A computational survey of lattice parameter a and Young's modulus in crystals with the rock-salt structure

The table below summarises the lattice parameter a and Young's modulus of 18 crystals with the rock-salt structure. All values were obtained from PBEsol calculations performed in SIESTA 5.4.2.

\begin{tabular}{lrr}
\hline
crystal & a (Å) & Young's modulus (GPa) \\
\hline
CsBr & 7.0776 & 23 \\
AlN & 4.0524 & 543 \\
LaAs & 6.1196 & 109 \\
HgTe & 5.9545 & 59 \\
SnSe & 6.0118 & 82 \\
BaTe & 6.9443 & 48 \\
ScBi & 5.9614 & 87 \\
TaP & 5.0197 & 218 \\
YBi & 6.2405 & 90 \\
CaTe & 6.3135 & 67 \\
SnS & 5.7844 & 88 \\
CrN & 4.0865 & 237 \\
CuCl & 5.0142 & 40 \\
BaO & 5.5162 & 104 \\
CsCl & 6.8012 & 27 \\
YAs & 5.7616 & 138 \\
MgTe & 5.9527 & 84 \\
ZrC & 4.6745 & 420 \\
\hline
\end{tabular}

- AlN shows the highest Young's modulus of the set (543 GPa). At the other end lies CsBr, with 23 GPa.
- A higher Young's modulus is, for the most part, accompanied by a smaller lattice parameter a.
- Comparing LaAs with CuCl illustrates a departure from the trend. With a Young's modulus of 109 GPa against 40 GPa, LaAs might be expected to follow the pattern, yet its lattice parameter a of 6.1196 Å is larger than the 5.0142 Å found for CuCl.